Below you'll find 18 crystals of four elements with their effective hole mass and minimum direct gap. These are calculated values. The method was LDA, run in VASP 6.6.1. I took structures that had already been relaxed with r2SCAN.

<table>
<tr><th>crystal</th><th>structure</th><th>hole mass (mₑ)</th><th>minimum direct gap (eV)</th></tr>
<tr><td>Zn2AlAuTe4</td><td>I-42m</td><td>0.2</td><td>0.583</td></tr>
<tr><td>Zn3HgSe2S2</td><td>Cm</td><td>0.2</td><td>0.300</td></tr>
<tr><td>Zn4Te2SeS</td><td>P3m1</td><td>0.2</td><td>0.307</td></tr>
<tr><td>MgCd2HgSe4</td><td>Cm</td><td>0.2</td><td>0.386</td></tr>
<tr><td>MgZn2Te2Se</td><td>Cm</td><td>0.3</td><td>0.795</td></tr>
<tr><td>CaAlAsO</td><td>P6_3mc</td><td>0.3</td><td>2.249</td></tr>
<tr><td>Al3Ga2InP6</td><td>P3m1</td><td>0.4</td><td>1.000</td></tr>
<tr><td>MgCdSeS</td><td>Pmm2</td><td>0.4</td><td>1.424</td></tr>
<tr><td>Sc3Ga2InN6</td><td>P3m1</td><td>0.6</td><td>1.498</td></tr>
<tr><td>BaCaTi2O6</td><td>Amm2</td><td>1.3</td><td>2.287</td></tr>
<tr><td>Zn4SiGeO8</td><td>P3m1</td><td>1.3</td><td>1.891</td></tr>
<tr><td>KLaZr2O6</td><td>Amm2</td><td>1.4</td><td>3.364</td></tr>
<tr><td>TiSi2GeO8</td><td>Immm</td><td>1.5</td><td>1.477</td></tr>
<tr><td>Ti2SiGeO8</td><td>Imm2</td><td>1.6</td><td>1.294</td></tr>
<tr><td>Hf2SiGeO8</td><td>Imm2</td><td>1.7</td><td>2.386</td></tr>
<tr><td>ZrHfSi2O8</td><td>Imm2</td><td>1.7</td><td>2.928</td></tr>
<tr><td>YGaIn2N4</td><td>Pm</td><td>2.0</td><td>0.730</td></tr>
<tr><td>Ba2ZnGe2O7</td><td>P-42_1m</td><td>3.0</td><td>3.261</td></tr>
</table>

For minimum direct gap, KLaZr2O6 is at the top with 3.364 eV. Zn3HgSe2S2 is at the bottom with 0.300 eV. Crystals with a larger effective hole mass mostly have a larger minimum direct gap as well. It is a tendency, not a strict rule. Compare YGaIn2N4 with CaAlAsO. YGaIn2N4 has the larger effective hole mass of the two, 2.0 mₑ against 0.3 mₑ. Its minimum direct gap is still smaller, 0.730 eV against 2.249 eV. 9 crystals in the table contain oxygen. Their mean minimum direct gap is 2.349 eV, against 0.780 eV for the others.